Results for crystals with the hcp structure: density and volume per atom

The following table summarises density and volume per atom for 14 crystals with the hcp structure. The values were computed in VASP 6.6.1 at the BLYP level.

| crystal | density (g/cm³) | volume per atom (Å³) |
|---|---|---|
| Pd | 10.74 | 16.5 |
| Mn | 8.14 | 11.2 |
| Sr | 2.57 | 56.7 |
| Bi | 10.11 | 34.3 |
| Ir | 20.65 | 15.5 |
| Gd | 7.50 | 34.8 |
| Rh | 11.44 | 14.9 |
| K | 0.85 | 76.2 |
| Cs | 1.78 | 124.2 |
| Sc | 2.99 | 25.0 |
| C | 2.58 | 7.7 |
| Mo | 9.47 | 16.8 |
| Re | 19.92 | 15.5 |
| Rb | 1.48 | 96.2 |

For Ir, a density of 20.65 g/cm³ is obtained, the highest in the table. The lowest, 0.85 g/cm³, is obtained for K. A larger volume per atom mostly goes with a lower density.

The tendency does not hold for Pd compared with C. With volume per atom values of 16.5 Å³ and 7.7 Å³, their densities are 10.74 g/cm³ and 2.58 g/cm³, so the density of Pd is higher. The higher density of Pd compared with C is explained by a higher mean atomic mass, 106 u against 12 u. The larger volume per atom of Pd is outweighed by this, as density is mean atomic mass over volume per atom.